### Crystals of four elements and their effective electron mass and minimum direct gap

We used GPAW with GLLB-SC to calculate the effective electron mass and minimum direct gap of 8 crystals of four elements. The table shows the values. All structures were first relaxed with rev-vdW-DF2.

| crystal | structure | electron mass (mₑ) | minimum direct gap (eV) |
|---|---|---|---|
| Sn2BiSb3Te8 | Pm | 0.124 | 0.419 |
| SnBi2Sb2Te7 | P3m1 | 0.128 | 0.438 |
| GeBiSb3Te7 | P3m1 | 0.134 | 0.435 |
| GeSnBi4S8 | C2/m | 0.258 | 1.234 |
| Ge3SnSe3S | Pm | 0.398 | 1.401 |
| SiSnTe2F2 | Pmn2_1 | 0.449 | 1.189 |
| PdPtSe2S2 | Pc | 0.474 | 1.243 |
| MoSiH4N2 | Amm2 | 1.798 | 2.991 |

Where the effective electron mass is larger, the minimum direct gap is usually larger too. Compare GeBiSb3Te7 and SnBi2Sb2Te7. The effective electron mass is 0.134 mₑ for GeBiSb3Te7 and 0.128 mₑ for SnBi2Sb2Te7. The minimum direct gap of GeBiSb3Te7, 0.435 eV, is nevertheless smaller than that of SnBi2Sb2Te7, 0.438 eV. The 3 crystals that contain antimony have a mean minimum direct gap of 0.431 eV. The others have a mean of 1.612 eV. At 2.991 eV, the minimum direct gap of MoSiH4N2 is the largest in the set. The minimum direct gap of Sn2BiSb3Te8 is the smallest, at 0.419 eV.